**Elastic constant C13, Young's modulus and elastic constant C44 of crystals that contain arsenic**

The table that follows gathers 11 crystals that contain arsenic together with their elastic constant C13, Young's modulus and elastic constant C44. The values are not measured but calculated, with SevenNet-0 as implemented in SevenNet 0.13.0.

| crystal | structure | C13 (GPa) | Young's modulus (GPa) | C44 (GPa) |
|---|---|---|---|---|
| Cd2AsBr | P3m1 | 4.09 | 13.13 | 2 |
| CaAuAs | P6_3/mmc | 34.66 | 35.27 | 12 |
| Ag3AsO3 | R3c | 53.84 | 51.57 | 18 |
| Li2NbAsO6 | R3 | 14.76 | 69.33 | 9 |
| Mg6As3P | R-3m | 34.49 | 76.11 | 29 |
| InAg5AsO6 | P312 | 80.97 | 80.69 | 18 |
| LaY4As5 | R-3m | 54.97 | 85.93 | 43 |
| CoNiAsP | P-3m1 | 126.41 | 88.61 | 38 |
| Al5AsP2N2 | R3m | 75.87 | 89.22 | 35 |
| Al5As4P | I-4 | 57.65 | 94.54 | 46 |
| NbAs | I4_1md | 107.99 | 125.69 | 38 |

A higher Young's modulus goes, in most cases, with a higher elastic constant C13. A counterexample: Li2NbAsO6 (Young's modulus 69.33 GPa, elastic constant C13 14.76 GPa) and CaAuAs (Young's modulus 35.27 GPa, elastic constant C13 34.66 GPa). The Young's modulus of Li2NbAsO6 is higher, yet its elastic constant C13 is lower.

Of the crystals in the table, CoNiAsP has the highest elastic constant C13, 126.41 GPa, and Cd2AsBr the lowest, 4.09 GPa. With a Young's modulus of 88.61 GPa, CoNiAsP is very close to Al5AsP2N2 at 89.22 GPa. The elastic constant C13, on the other hand, is 126.41 GPa for CoNiAsP and 75.87 GPa for Al5AsP2N2.